I calculated the densities of states near the Fermi level for 7 crystals that contain arsenic with PBE+SOC, using SIESTA, and put the results in the table below. Before these calculations, the structures had been relaxed with PBE, which is another method. The values for mean atomic mass follow from the formula alone and weren't calculated.

| crystal | structure | mean atomic mass (u) | DOS within 0.2 eV of the Fermi level (states/eV per atom) |
|---|---|---|---|
| Ca3Hg3As2P | P-6 | 100 | 0.391 |
| Ba3Cu2As4 | C2/m | 93 | 0.549 |
| Ba3Hg3As2P | P-6 | 133 | 0.413 |
| Sr3Hg3As2P | P-6 | 116 | 0.376 |
| Sc2AlGaAs4 | P4/mmm | 61 | 0.332 |
| In4AsN3 | Amm2 | 72 | 0.118 |
| Al4AsN3 | Amm2 | 28 | 0.098 |

There is a general tendency for the density of states near the Fermi level to be higher where the mean atomic mass is higher, with some exceptions. It doesn't hold for Sr3Hg3As2P and Ba3Cu2As4. With 116 u against 93 u, Sr3Hg3As2P has the higher mean atomic mass of the two, yet its density of states near the Fermi level (0.376 states/eV per atom) is lower than that of Ba3Cu2As4 (0.549 states/eV per atom). Look at Ca3Hg3As2P 0.391 states/eV per atom, Sr3Hg3As2P 0.376 states/eV per atom, Ba3Hg3As2P 0.413 states/eV per atom: one element changes down a group, but there is no steady rise or fall in the density of states near the Fermi level.